Crystals of space group P-4m2 compared by density and volume per atom

For 7 crystals of space group P-4m2, the density and volume per atom given here were computed with PET-OMat-S, using UPET 0.3.1. No calculation lies behind the mean atomic mass, which is determined by the composition given in the formula.

```
crystal      mean atomic mass (u)  density (g/cm³)  volume per atom (Å³)
Ta2GeSnO8                   56.77             8.24                11.434
GePbC2                      75.96             8.26                15.267
La3Sc3Tl2C2                 98.44             6.87                23.807
HfSiGe2                     87.96             5.83                25.050
W2SiGeO8                    49.70             3.11                26.519
Ga2BiAs                    105.84             6.15                28.556
MgMnTe2                     83.61             4.18                33.204
```

At 8.26 g/cm³, the density of GePbC2 is the highest listed, whereas that of W2SiGeO8, at 3.11 g/cm³, is the lowest. On the whole, the density runs against the volume per atom. Where the volume per atom is larger, the density is usually lower. Not every pair follows it, however. For GePbC2 the volume per atom is 15.267 Å³ and for Ta2GeSnO8 it is 11.434 Å³, so GePbC2 has the larger volume per atom, but its density of 8.26 g/cm³ is higher than the 8.24 g/cm³ found for Ta2GeSnO8. To obtain the density in g/cm³, the mean atomic mass in u is divided by the volume per atom in Å³ and the result is multiplied by 1.6605.